This table brings together the minimum direct gaps of 17 crystals that contain sodium. The numbers come from calculations with r2SCAN in GPAW. Mean atomic masses are included for reference. They come from the formulas, not from the calculations.

```
crystal      structure  mean atomic mass (u)  minimum direct gap (eV)
NaAgBr2           R-3m                    73                     2.89
NaAsCO             R3m                    31                     3.41
NaPSe2            C2/m                    53                     0.89
Na3BiO4           P2/c                    43                     1.71
NaSbO3            Pnma                    39                     2.18
Rb3NaH4           Pmmm                    35                     2.82
CsNa2P         Heusler                    52                     1.54
NaScF4             P-6                    24                     6.68
NaPO3             R-3c                    20                     4.55
Na3YCl6         P2_1/c                    37                     5.80
NaGaHg2Se3S         Cm                    95                     0.82
NaAsNCl            R3m                    37                     2.03
Na3In2CoO6        C2/m                    38                     2.21
Na2H3CO4F       P2_1/m                    13                     5.98
NaAgS           I4/mmm                    54                     2.85
Na2PtH6          Fm-3m                    27                     4.73
NaLaTi2O6        Fm-3m                    35                     2.25
```

As a rule, though not without exceptions, a crystal with a higher mean atomic mass in this table has a smaller minimum direct gap. Compare NaAgBr2 with NaAsNCl: the mean atomic mass is higher for NaAgBr2 (73 u against 37 u), while the minimum direct gap is larger (2.89 eV against 2.03 eV). NaAgS does not follow the tendency either. Its mean atomic mass of 54 u is higher than the 39 u of NaSbO3, while its minimum direct gap of 2.85 eV is larger than that of NaSbO3, which is 2.18 eV.